This table collects the calculated effective hole mass and band gap of 8 crystals that contain aluminium. All values come from r2SCAN calculations carried out in VASP 6.6.1. Before these calculations, the crystal structures were relaxed with LDA.

```
crystal    structure  hole mass (mₑ)  band gap (eV)
Al2O3           C2/m            3.76           5.63
AlPO4         C222_1            2.32           6.38
AlIn3O6           R3            2.23           2.60
Sc2AlGaO6      P-6m2            1.13           4.03
ScAlO3           R3c            1.09           5.42
AlIn3B2N6       P31m            0.49           1.27
NbAlPb2O6       Pmm2            0.48           1.67
YSc2AlN4        Pmmm            0.39           0.58
```

The values of effective hole mass span the interval between YSc2AlN4, with 0.39 mₑ, and Al2O3, with 3.76 mₑ. On the whole, a larger effective hole mass goes with a larger band gap. The tendency does not hold for AlIn3O6 and ScAlO3. Here the crystal with the larger effective hole mass, AlIn3O6 (2.23 mₑ against 1.09 mₑ), has the smaller band gap (2.60 eV against 5.42 eV).